Here are 10 films that contain germanium with their surface energy, work function and band gap. Every value comes from an r2SCAN calculation in VASP.

```
crystal	crystal structure	film	surface energy (J/m²)	work function (eV)	band gap (eV)
BaPdSiGe2(100)	I4mm	9.0 Å	0.8	3.6	0.00
BaIrGe(100)	P4/nmm	6.3 Å	0.8	2.4	0.00
ThGe2(110)	I4_1/amd	5.7 Å	0.8	3.7	0.00
VGe2(11-20)	P6_222	8.7 Å	1.3	4.3	0.00
NiGe(001)	Pnma	5.7 Å	1.5	4.5	0.00
PtRuSiGe(001)	P2_1	9.9 Å	1.6	4.5	0.00
YRh2Ge2(100)	I4/mmm	8.2 Å	1.7	4.2	0.00
CoPtSiGe(100)	Pmn2_1	5.2 Å	1.8	4.8	0.00
ZnGeN2(10-10)	R-3m	4.3 Å	2.0	5.0	0.00
NiRuSiGe(100)	P2_1	13.9 Å	2.1	4.3	0.00
```

A higher surface energy usually comes with a larger work function here, with some exceptions. Compare YRh2Ge2(100) and NiGe(001). The surface energy of YRh2Ge2(100) is higher (1.7 J/m² against 1.5 J/m²), but its work function is smaller (4.2 eV against 4.5 eV).